## Table of densities of states near the Fermi level for crystals of two elements

The densities of states near the Fermi level shown here were obtained from PBE calculations in SIESTA for 9 crystals of two elements. The crystal structures used here had been relaxed beforehand with LDA. No calculation was needed for the mean atomic mass, as it was obtained from the formula of each crystal.

| crystal | structure | DOS within 0.2 eV of the Fermi level (states/eV per atom) | mean atomic mass (u) |
|---|---|---|---|
| CoIr | R-3m | 1.3 | 125.6 |
| MnIr | P4/mmm | 0.9 | 123.6 |
| WMo7 | P2/m | 0.6 | 106.9 |
| WN | WC type | 0.5 | 98.9 |
| HfC | rock salt | 0.1 | 95.3 |
| V3Ir | Pm-3n | 0.6 | 86.3 |
| AlRu | P2_13 | 0.7 | 64.0 |
| MoC | P6_3mc | 0.4 | 54.0 |
| SiC | rock salt | 0.1 | 20.0 |

The mean density of states near the Fermi level was 0.2 states/eV per atom for the 3 crystals that contain carbon and 0.8 states/eV per atom for the remaining ones. Crystals with a higher mean atomic mass tended to have a higher density of states near the Fermi level as well. WN and AlRu went against this. With 98.9 u, WN had a higher mean atomic mass than AlRu, which had 64.0 u. Even so, the density of states near the Fermi level of WN, 0.5 states/eV per atom, was lower than that of AlRu, 0.7 states/eV per atom.